## Formation energy, band gap and maximum atomic spin moment of crystals that contain rhenium, calculated values

We report the formation energy, band gap and maximum atomic spin moment of 6 crystals that contain rhenium. Each value was calculated with r2SCAN+rVV10, as implemented in the unnamed code.

<table>
<tr><th>crystal</th><th>structure</th><th>formation energy (eV/atom)</th><th>band gap (eV)</th><th>max. spin moment of an atom (μB)</th></tr>
<tr><td>Li2ReCl6</td><td>R-3</td><td>-1.4452</td><td>1.7</td><td>1.820</td></tr>
<tr><td>Ag2ReCl6</td><td>R-3</td><td>-0.8253</td><td>1.3</td><td>1.792</td></tr>
<tr><td>Cu2ReCl6</td><td>R-3</td><td>-0.7947</td><td>0.8</td><td>1.732</td></tr>
<tr><td>Mn2CdReGe2</td><td>Cccm</td><td>0.0902</td><td>0.0</td><td>3.555</td></tr>
<tr><td>Mn3Cd2Re3Ge4</td><td>Cmmm</td><td>0.1587</td><td>0.0</td><td>3.576</td></tr>
<tr><td>MnCd2Re5Ge4</td><td>Cmmm</td><td>0.3216</td><td>0.0</td><td>3.650</td></tr>
</table>

The largest maximum atomic spin moment in the set belongs to MnCd2Re5Ge4, at 3.650 μB, while Cu2ReCl6 has the smallest maximum atomic spin moment, at 1.732 μB. The formation energy mostly increases together with the maximum atomic spin moment. Li2ReCl6 departs from this trend. Its maximum atomic spin moment is larger than that of Cu2ReCl6 (1.820 μB against 1.732 μB), yet its formation energy is lower (-1.4452 eV/atom against -0.7947 eV/atom). Separating the 3 crystals that contain chlorine from the rest gives a mean maximum atomic spin moment of 1.781 μB for this group and 3.594 μB for the remainder.